## Calculated electron affinity, ionisation energy and band gap for sheets that contain tellurium

This table lists the electron affinity, ionisation energy and band gap of 7 sheets that contain tellurium. All values were calculated with revTPSS in VASP. The structures used here come from an earlier relaxation with PBEsol.

<table>
<tr><th>crystal</th><th>electron affinity (eV)</th><th>ionisation energy (eV)</th><th>band gap (eV)</th></tr>
<tr><td>Ge4Te2SeS</td><td>3.26</td><td>4.1</td><td>0.9</td></tr>
<tr><td>CrSnTe3</td><td>4.57</td><td>4.8</td><td>0.2</td></tr>
<tr><td>CrGeTe3</td><td>4.61</td><td>4.9</td><td>0.3</td></tr>
<tr><td>GaTe</td><td>3.73</td><td>5.4</td><td>1.6</td></tr>
<tr><td>BiAsTeSe2</td><td>4.82</td><td>5.6</td><td>0.7</td></tr>
<tr><td>BiSbTeSe2</td><td>4.66</td><td>5.6</td><td>1.0</td></tr>
<tr><td>ScBiTeSe2</td><td>5.04</td><td>5.9</td><td>0.9</td></tr>
</table>

- Crystals with a higher ionisation energy tend to have a larger electron affinity as well.
- Compare GaTe with CrSnTe3. The ionisation energy is 5.4 eV for GaTe and 4.8 eV for CrSnTe3. By the tendency, you would expect the opposite of what we find: the electron affinity of GaTe is smaller, 3.73 eV against 4.57 eV.
- ScBiTeSe2 has the highest ionisation energy in the table, at 5.9 eV. Ge4Te2SeS has the lowest ionisation energy, at 4.1 eV.